Summary of electron affinity and minimum direct gap for films with (010) faces

The electron affinity and minimum direct gap of 9 films with (010) faces were calculated with GPAW 26.7.0 at the HSE06@PBE level and are collected in the table. Relaxation of the structures had been done with r2SCAN ahead of these runs.

```
crystal        crystal structure             film  electron affinity (eV)  minimum direct gap (eV)
CaCl2(010)                  Pnnm           16.0 Å                   1.964                      6.9
ZrHfO4(010)                   Pc           15.7 Å                   2.838                      5.7
Si2N2O(010)               Cmc2_1           11.1 Å                   2.845                      4.8
Zn3SeS2(010)                Imm2           17.3 Å                   3.534                      3.0
SiGe(010)                     Cm  5.9 Å, H-capped                   2.947                      2.1
InI(010)                    Cmcm           18.6 Å                   3.053                      2.1
ZnCdSe2(010)              Pmc2_1           21.6 Å                   4.217                      1.9
Si3Sn(010)                  Fmm2  9.6 Å, H-capped                   3.537                      1.5
AlGa2As3(010)               Imm2            6.0 Å                   4.723                      1.4
```

Crystals with a larger minimum direct gap tend to have a smaller electron affinity. The tendency does not hold for Zn3SeS2(010) against SiGe(010): the minimum direct gap is larger for Zn3SeS2(010) (3.0 eV against 2.1 eV), whereas its electron affinity is larger (3.534 eV against 2.947 eV).